**Table: net spin moment per atom and Fermi velocity for crystals of four elements**

We calculate net spin moment per atom and Fermi velocity for 12 crystals of four elements with LDA, using GPAW, and list them below. These calculations use structures relaxed earlier with PBE. The mean atomic mass is not a calculated result. It follows from the formula.

```
crystal	structure	net moment per atom (μB)	mean atomic mass (u)	mean Fermi velocity (×10⁵ m/s)
CoNiPCl	P3m1	0.48	46.0	2.35
CoNiPBr	P3m1	0.49	57.1	2.62
TiAlCoAg	P4mm	0.00	60.4	2.55
MnAlInCu	P4mm	0.61	65.1	3.98
AlInCoCu	P4mm	0.08	66.1	4.34
TiCoCuRu	P4mm	0.24	67.9	2.11
TiCoNiAg	P4mm	0.00	68.3	2.43
TiCoCuPd	P4mm	0.00	69.2	2.60
ZnCoNiSn	P4mm	0.14	75.4	3.58
TiAlCoIr	P4mm	0.03	81.5	2.29
TiCoCuPt	P4mm	0.00	91.4	2.19
MnCoNiPt	Pmmm	1.20	91.9	2.25
```

The crystals MnAlInCu and AlInCoCu have nearly the same mean atomic mass, 65.1 u and 66.1 u, but clearly different net spin moments per atom, 0.61 μB and 0.08 μB. In this set, net spin moments per atom do not follow mean atomic masses in any clear way. Averaged over the 6 crystals that contain titanium, the net spin moment per atom is 0.04 μB. The others average 0.50 μB.